We start from 6 crystals of space group R3m that contain sulfur. For each of them the table gives the band gap, lattice parameter c and Fermi velocity, calculated at the r2SCAN+D3(BJ) level with GPAW.

```
crystal  band gap (eV)    c (Å)  mean Fermi velocity (×10⁵ m/s)
ReTeS              0.0  19.8550                             3.2
TaTeS              0.0  19.4700                             2.2
PdPtTeS            0.0  18.9213                             6.5
TaS2               0.0  18.2637                             2.7
NbS2               0.0  18.1260                             2.2
PtTeS              0.0  15.8717                             4.0
```

The lattice parameter c is largest for ReTeS, at 19.8550 Å, and smallest for PtTeS, at 15.8717 Å. Sorting the crystals by Fermi velocity does not bring any order into the lattice parameter c.